This table collects calculated mean nearest-neighbour distance, lattice parameter b and band gap for 11 crystals of space group C222 that contain oxygen. The method throughout is r2SCAN, and the program is the unnamed code. The mean atomic mass is given from the formula of each crystal. No calculation of the structure enters it.

```
crystal     mean nearest-neighbour distance (Å)   b (Å)  mean atomic mass (u)  band gap (eV)
Sn9Pb3O16                                2.1322  12.419                 69.50          0.508
Zr3TiO8                                  2.0124  10.454                 37.46          3.398
HfSn3O8                                  2.0525  10.390                 55.22          3.168
ZrHf2TiO8                                2.0074  10.371                 52.01          3.431
ZrHfNb2O8                                2.0474  10.319                 48.63          0.000
Zr2TiO6                                  1.8747  10.304                 36.26          4.709
TiSn3O8                                  2.0002  10.202                 44.33          3.374
ZrSi2O6                                  1.6521   9.908                 27.04          5.595
HfSi2O6                                  1.6495   9.827                 36.74          5.519
Si2SnO6                                  1.6450   9.539                 30.10          4.004
Si4GeSnO12                               1.6334   9.203                 27.54          4.341
```

The mean atomic mass and the band gap tend to run in opposite directions here. Where the mean atomic mass is higher, the band gap is mostly smaller. Compare HfSn3O8 with ZrHfNb2O8: the mean atomic mass of HfSn3O8 is higher (55.22 u against 48.63 u), while its band gap is larger (3.168 eV against 0.000 eV). This runs against the tendency. ZrHf2TiO8 and TiSn3O8 likewise go against the tendency. Of the two, ZrHf2TiO8 has the higher mean atomic mass (52.01 u, compared with 44.33 u for TiSn3O8), and still its band gap of 3.431 eV is larger than the 3.374 eV of TiSn3O8.